The table below collects the minimum direct gap, electron affinity and mean nearest-neighbour distance of 15 films that contain sulfur, all of them calculated with PBEsol in GPAW.

| crystal | crystal structure | film | minimum direct gap (eV) | electron affinity (eV) | mean nearest-neighbour distance (Å) |
|---|---|---|---|---|---|
| BaS(110) | rock salt | 11.4 Å | 1.538 | 2.195 | 3.0736 |
| LiGaS2(11-20) | P3m1 | 3.8 Å | 3.173 | 3.415 | 2.2332 |
| InTlS2(11-20) | P6_3/mmc | 3.8 Å | 1.975 | 3.730 | 2.6412 |
| Al2CS(11-20) | P3m1 | 5.2 Å | 0.791 | 3.790 | 1.9967 |
| PbS(11-20) | NiAs type | 12.2 Å | 0.633 | 3.817 | 2.7846 |
| Ge3Te2S(010) | Cm | 4.0 Å | 0.826 | 3.994 | 2.5921 |
| CuAgAs2S2(100) | Pmn2_1 | 5.7 Å | 1.057 | 4.004 | 2.2469 |
| LiAlS2(11-20) | R3m | 5.6 Å | 1.985 | 4.182 | 2.2293 |
| GeSn2Te2S(11-20) | P3m1 | 6.3 Å | 0.500 | 4.183 | 2.6631 |
| BaMoS4(001) | I4_1/a | 4.1 Å | 1.755 | 4.192 | 2.3444 |
| Ge2TeS(11-20) | R3m | 6.0 Å | 0.625 | 4.246 | 2.4858 |
| CdS(110) | zinc blende | 12.5 Å | 1.458 | 4.516 | 2.4777 |
| PdSeS(010) | P2_12_12_1 | 5.8 Å | 0.852 | 4.652 | 2.2722 |
| PdPtSe2S2(001) | P2_1/c | 11.2 Å | 0.253 | 4.865 | 2.2802 |
| TiSnS4(110) | – | 8 Å, S at the surface | 0.595 | 5.506 | 2.3843 |

If one sets the minimum direct gap against the mean nearest-neighbour distance, no consistent pattern emerges for these crystals.